The table below lists the maximum zone-centre phonon frequency without LO shift, minimum optical phonon frequency, volume per atom and density of 10 crystals of space group P6_3/mmc, calculated with MACE-MPA-0 in MACE.

| crystal | max. phonon at Γ, no LO shift (cm⁻¹) | min. optical phonon at Γ (cm⁻¹) | volume per atom (Å³) | density (g/cm³) |
|---|---|---|---|---|
| SrIn2As2 | 184 | 30.6 | 29.369 | 5.28 |
| InSiPb | 137 | -35.9 | 25.461 | 7.61 |
| TaSi | 437 | 32.7 | 20.861 | 8.32 |
| Si | 420 | 137.0 | 20.499 | 2.28 |
| Ba3Ta2PbO9 | 796 | -135.2 | 17.346 | 7.18 |
| Ca3BAsO3 | 1246 | 68.9 | 16.840 | 3.13 |
| Ti2AlB | 470 | 85.3 | 14.626 | 3.79 |
| Ta3C2 | 606 | -64.6 | 13.231 | 14.23 |
| Ti2TaC2 | 621 | -54.2 | 12.774 | 7.82 |
| Cr2AlB | 615 | 100.9 | 11.518 | 5.11 |

Crystals with a higher density generally have a lower minimum optical phonon frequency. Compared with Ba3Ta2PbO9, TaSi has a higher density (8.32 g/cm³ versus 7.18 g/cm³) but a higher minimum optical phonon frequency (32.7 cm⁻¹ versus -135.2 cm⁻¹), contrary to the general pattern. Taken as a group, the 4 crystals that contain tantalum average 9.39 g/cm³ in density. The others average 4.53 g/cm³. The phonon table reports imaginary frequencies as negative values, and any such value indicates that the structure is not stable in this form.